### Computed product of resistivity and mean free path, lattice parameter a, Drude plasma energy and c-axis phonon-limited resistivity at 300 K for a set of crystals of space group P4/nmm

A table of 6 crystals of space group P4/nmm is given below, with the product of resistivity and mean free path, lattice parameter a, Drude plasma energy and c-axis phonon-limited resistivity at 300 K of each. These quantities were computed with PBEsol, and the unnamed code was used for the calculations.

| crystal | resistivity × mean free path (×10⁻¹⁶ Ω m²) | a (Å) | Drude plasma energy (eV) | c-axis phonon-limited resistivity at 300 K (μΩ cm) |
|---|---|---|---|---|
| TiVAs | 18.7 | 3.4146 | 3.1 | 129.5 |
| TaPt | 12.2 | 3.3337 | 5.1 | 27.0 |
| TaPd | 11.5 | 3.2782 | 4.9 | 24.9 |
| TiVN | 11.1 | 3.0126 | 4.8 | 21.1 |
| TaNi | 10.2 | 3.1288 | 4.9 | 19.5 |
| AuRh | 9.2 | 2.7675 | 4.9 | 17.4 |

The order of the crystals by product of resistivity and mean free path is the same as their order by c-axis phonon-limited resistivity at 300 K, with no exception.